Density of states near the Fermi level and defect formation energy for aluminium vacancies

The table below gives calculated density of states near the Fermi level and defect formation energy for 9 aluminium vacancies, obtained with PBE as implemented in GPAW.

```
crystal      crystal structure                                                            defect  DOS within 0.4 eV of the Fermi level (states/eV per atom)  defect formation energy (eV)
AlMo6Si                   Pm-3                                      Al vacancy, cell of 31 atoms                                                      0.484                         3.431
Al5Co4Ni                  P4/m                        Al vacancy (8-fold site), cell of 29 atoms                                                      0.507                         2.982
AlFe2B2                   Cmmm                                      Al vacancy, cell of 24 atoms                                                      0.470                         2.284
TaAl6Cu2Mo2                 Cm  Al vacancy (next to 6 Al, 2 Cu, 3 Mo and 1 Ta), cell of 32 atoms                                                      0.513                         2.188
GaAl3As4                  P2/m                        Al vacancy (site 1 of 3), cell of 31 atoms                                                      0.430                         1.544
Ta3Al5                    Pmmm                        Al vacancy (site 2 of 4), cell of 31 atoms                                                      0.478                         1.467
Al5Ni2                P6_3/mmc              Al vacancy (next to 8 Al and 3 Ni), cell of 27 atoms                                                      0.334                         0.662
CaAl2GeC                  P3m1                        Al vacancy (4-fold site), cell of 29 atoms                                                      0.173                         0.557
Zr2Al3In3                P-4m2        Al vacancy (next to 4 Al, 4 In and 4 Zr), cell of 31 atoms                                                      0.432                         0.216
```

Sorting the table by density of states near the Fermi level shows that the defect formation energy is mostly higher where the density of states near the Fermi level is higher, though not in every case. One counter-example is the Al vacancy in TaAl6Cu2Mo2, whose density of states near the Fermi level of 0.513 states/eV per atom is higher than the 0.484 states/eV per atom of the Al vacancy in AlMo6Si. Even so, its defect formation energy is lower, at 2.188 eV compared with 3.431 eV. The highest density of states near the Fermi level in the table belongs to the Al vacancy in TaAl6Cu2Mo2 (0.513 states/eV per atom), and the lowest to the Al vacancy in CaAl2GeC (0.173 states/eV per atom). Although their density of states near the Fermi level is almost identical, 0.484 states/eV per atom for the Al vacancy in AlMo6Si and 0.478 states/eV per atom for the Al vacancy in Ta3Al5, the two differ markedly in defect formation energy: 3.431 eV against 1.467 eV. Defect energies are given for neutral defects, with atoms exchanged with the pure elements.